## Change in volume per atom and substitution energy of sodium-doped crystals that contain oxygen

The change in volume per atom and substitution energy of 13 sodium-doped crystals that contain oxygen are given below. Each value is a calculated result. The calculations used PBEsol in VASP.

| crystal | crystal structure | defect | change in volume (%) | substitution energy (eV) |
|---|---|---|---|---|
| HfSiO4 | I4_1/amd | Na-doped, cell of 36 atoms | 2.3 | 13.33 |
| Ba2ZrHfO6 | P4/mmm | Na-doped, cell of 30 atoms | -0.5 | 4.85 |
| Sr2TiNbO6 | I4/m | Na-doped, cell of 30 atoms | -1.0 | 1.87 |
| Li2O | antifluorite | Na-doped, cell of 24 atoms | 5.6 | 1.80 |
| Sr2TiTaO6 | P4/mmm | Na-doped, cell of 40 atoms | -0.6 | 1.59 |
| ZnO | wurtzite | Na-doped, cell of 36 atoms | 1.0 | 1.42 |
| KBrO4 | I4_1/a | Na-doped, cell of 24 atoms | -3.5 | 0.65 |
| K3TaO8 | I-42m | Na-doped, cell of 24 atoms | -3.2 | 0.60 |
| KBrO3 | R3m | Na-doped, cell of 35 atoms | -0.8 | 0.56 |
| KLaHf2O6 | I-42m | Na-doped, cell of 40 atoms | -0.5 | 0.23 |
| IrO2 | P4_2/mnm | Na-doped, cell of 24 atoms | 1.7 | -0.03 |
| Fe2CuO4 | spinel | Na-doped, cell of 28 atoms | 2.1 | -1.44 |
| Ag5Pb2O6 | P-31m | Na-doped, cell of 26 atoms | 0.8 | -2.30 |

- There is no clear trend of the change in volume per atom with the substitution energy in this table.
- Na-doped Li2O has the largest change in volume per atom in the table, at 5.6 %. Na-doped KBrO4 has the smallest, at -3.5 %.
- Among the crystals here, 4 contain potassium. For these, the change in volume per atom averages -2.0 %. For all others it averages 1.3 %.

All defects here carry no charge. The energies refer to exchange of atoms with the pure elements.